The table lists the electron affinity, minimum direct gap and ionisation energy of 7 films with (100) faces, calculated with HSE06 in VASP. The geometries used here had been relaxed with PBEsol.

| crystal | crystal structure | film | electron affinity (eV) | minimum direct gap (eV) | ionisation energy (eV) |
|---|---|---|---|---|---|
| KMgBi(100) | – | 7 Å, K at the surface | 3.07 | 0.83 | 3.9 |
| AlGa2SbAs2(100) | Imm2 | 8.3 Å | 3.80 | 1.50 | 5.2 |
| Al5Sb3As2(100) | I-4m2 | 8.5 Å | 3.99 | 1.71 | 5.3 |
| YAgTe2(100) | P-42_1m | 10.4 Å | 4.41 | 1.22 | 5.6 |
| Al2GaAs3(100) | I-4m2 | 8.0 Å | 3.93 | 2.32 | 5.7 |
| YAl4N5(100) | C2/m | 17.4 Å | 4.70 | 1.59 | 5.8 |
| MgGeO3(100) | C2/m | 6.2 Å | 3.81 | 5.43 | 9.2 |

In most cases, a crystal with a higher ionisation energy also has a larger minimum direct gap. YAgTe2(100) has a higher ionisation energy than AlGa2SbAs2(100) (5.6 eV against 5.2 eV). Its minimum direct gap, at 1.22 eV, is nevertheless smaller than the 1.50 eV of AlGa2SbAs2(100).